# Films with (100) faces: surface energy, mean nearest-neighbour distance and electron affinity

This table holds calculated values of the surface energy, mean nearest-neighbour distance and electron affinity for 12 films with (100) faces. The calculations were done in the unnamed code at the r2SCAN level.

| crystal | crystal structure | film | surface energy (J/m²) | mean nearest-neighbour distance (Å) | electron affinity (eV) |
|---|---|---|---|---|---|
| SnSiO4(100) | P-42_1m | 9.1 Å | 1.1 | 1.75 | 4.97 |
| In2BAs3(100) | Imm2 | 5.9 Å | 0.5 | 2.26 | 4.44 |
| In3SbAsP(100) | Imm2 | 6.5 Å | 0.6 | 2.64 | 4.44 |
| Ga2O3(100) | Pbcn | 3.7 Å | 1.4 | 1.89 | 4.43 |
| AlGa2As3(100) | Imm2 | 8.0 Å | 0.8 | 2.43 | 3.99 |
| GaIn4Sb5(100) | I-4m2 | 4.6 Å | 0.4 | 2.75 | 3.99 |
| ScZrTaO6(100) | P4_2nm | 9.6 Å | 1.3 | 1.96 | 3.95 |
| Ta2O5(100) | Cmmm | 5.8 Å | 0.8 | 1.91 | 3.58 |
| ZrO2(100) | Pca2_1 | 5.3 Å | 1.3 | 2.01 | 3.40 |
| ThSeO(100) | P4/nmm | 4.0 Å | 0.6 | 2.54 | 3.10 |
| Na4MgTe2Cl2(100) | I4/mmm | 5.9 Å | 0.1 | 2.75 | 2.22 |
| Li2GeO3(100) | Cmc2_1 | 4.8 Å | 0.7 | 1.78 | 1.88 |

The largest electron affinity in the table belongs to SnSiO4(100) (4.97 eV). The smallest electron affinity belongs to Li2GeO3(100) (1.88 eV). The electron affinity does not follow the surface energy in any clear way across this table.